Using LAMMPS with rigid-ion Morse, we computed the maximum zone-centre phonon frequency without LO shift, mean nearest-neighbour distance, Poisson's ratio and Debye temperature of 8 crystals of space group Cm that contain oxygen, and the table reports the results.

| crystal | max. phonon at Γ, no LO shift (cm⁻¹) | mean nearest-neighbour distance (Å) | Poisson's ratio | elastic Debye temperature (K) |
|---|---|---|---|---|
| Mg2TiSiO6 | 881.32 | 1.761 | 0.2803 | 650.5 |
| MgZnAl4O8 | 864.56 | 1.872 | 0.4160 | 489.4 |
| CaZrO3 | 825.90 | 2.118 | 0.3471 | 403.8 |
| MgZn6O7 | 672.53 | 1.964 | 0.3845 | 388.2 |
| MgCo5O6 | 635.84 | 1.980 | 0.3711 | 385.3 |
| Zn5CoO6 | 658.66 | 1.962 | 0.3795 | 381.9 |
| MnZn5O6 | 658.00 | 1.965 | 0.3848 | 365.6 |
| MgZnSn2O6 | 762.55 | 1.994 | 0.3230 | 364.1 |

The Debye temperature ranges from 364.1 K for MgZnSn2O6 to 650.5 K for Mg2TiSiO6. A higher maximum zone-centre phonon frequency without LO shift is mostly accompanied by a higher Debye temperature in this set, though not in every case. An example that departs from the trend is MgZnSn2O6. Its maximum zone-centre phonon frequency without LO shift of 762.55 cm⁻¹ lies above the 635.84 cm⁻¹ of MgCo5O6, yet its Debye temperature is lower: 364.1 K against 385.3 K.